Here are 8 crystals of two elements. The net spin moment per atom, volume per atom and density in each row come from rev-vdW-DF2 calculations run in VASP.

\begin{tabular}{lrrrr}
\hline
crystal & structure & net moment per atom (μB) & volume per atom (Å³) & density (g/cm³) \\
\hline
FeCo3 & Pmm2 & 1.8 & 10.76 & 8.97 \\
FeTe & NiAs type & 0.8 & 18.04 & 8.44 \\
CrSe2 & Pa-3 & 0.7 & 18.43 & 6.31 \\
FeTe & P4/nmm & 1.0 & 21.13 & 7.21 \\
MoCl3 & C2/m & 0.2 & 22.09 & 3.80 \\
TiCl3 & P-31m & 0.2 & 22.33 & 2.87 \\
CrCl3 & P3\_212 & 0.8 & 23.55 & 2.79 \\
FeBr2 & P-3m1 & 1.3 & 24.21 & 4.93 \\
\hline
\end{tabular}

Crystals with a larger volume per atom mostly have a lower density. FeBr2 and TiCl3 go against this. FeBr2 has the larger volume per atom, 24.21 Å³ to 22.33 Å³, while its density of 4.93 g/cm³ is higher than the 2.87 g/cm³ of TiCl3.

The larger volume per atom of FeBr2 would lower its density, but its atoms are heavier, 72 u on average against 39 u for TiCl3. Since density is mean atomic mass over volume per atom, that is enough to make FeBr2 the denser crystal. The density ranges from 2.79 g/cm³ for CrCl3 up to 8.97 g/cm³ for FeCo3.